Effective hole mass and lattice parameter a of crystals of space group I-42d that contain arsenic

Each of the 6 crystals of space group I-42d that contain arsenic in the table was calculated with MS2 in GPAW, and the table gives the resulting effective hole mass and lattice parameter a.

\begin{tabular}{lrr}
\hline
crystal & hole mass (mₑ) & a (Å) \\
\hline
CdSiAs2 & 0.2 & 5.8865 \\
ZnSiAs2 & 0.2 & 5.5921 \\
MgGeAs2 & 0.2 & 5.9574 \\
BeGeAs2 & 0.2 & 5.3942 \\
BeSiAs2 & 0.3 & 5.3290 \\
MgSiAs2 & 0.3 & 5.9146 \\
\hline
\end{tabular}

Knowing the effective hole mass of a crystal in this set says little about its lattice parameter a. In lattice parameter a, the table spans from BeSiAs2, at 5.3290 Å, up to MgGeAs2, at 5.9574 Å.